Here we look at 13 films that contain germanium. Their density of states near the Fermi level and work function were calculated in VASP with PBEsol, and the table below shows the results.

| crystal | crystal structure | film | DOS within 0.2 eV of the Fermi level (states/eV per atom) | work function (eV) |
|---|---|---|---|---|
| GePb2C(11-20) | R3m | 6.1 Å | 0.32 | 3.35 |
| Pt2SiGe(001) | – | 11 Å, Si at the surface | 0.38 | 4.69 |
| AuGe2(311) | fluorite | 3.7 Å | 0.38 | 4.78 |
| Pt4Si2GeSn(010) | – | 12 Å, Sn at the surface | 0.41 | 4.52 |
| BaCuAgGe2(100) | – | 9 Å, Cu at the surface | 0.46 | 3.55 |
| Ni4PtSi2Ge(100) | – | 9 Å, Pt at the surface | 0.50 | 5.11 |
| TiNbSi2Ge2(100) | C2 | 4.3 Å | 0.52 | 4.41 |
| SrNi2Ge2(100) | I4/mmm | 4.1 Å | 0.64 | 3.68 |
| Ni2Ge(11-20) | P6_3/mmc | 6.0 Å | 0.71 | 4.90 |
| TiGe2(001) | – | 11 Å, Ti at the surface | 0.72 | 4.12 |
| Ni8PtSi2Ge(010) | – | 10 Å, Pt at the surface | 0.73 | 4.99 |
| Ta7Ge2C5(11-20) | – | 11 Å, Ge at the surface | 0.77 | 4.83 |
| YTiGe(100) | P4/nmm | 8.0 Å | 1.31 | 3.53 |

If you compare the density of states near the Fermi level with the work function, you will not find a consistent pattern in this table. The density of states near the Fermi level is highest for YTiGe(100), at 1.31 states/eV per atom, and lowest for GePb2C(11-20), at 0.32 states/eV per atom.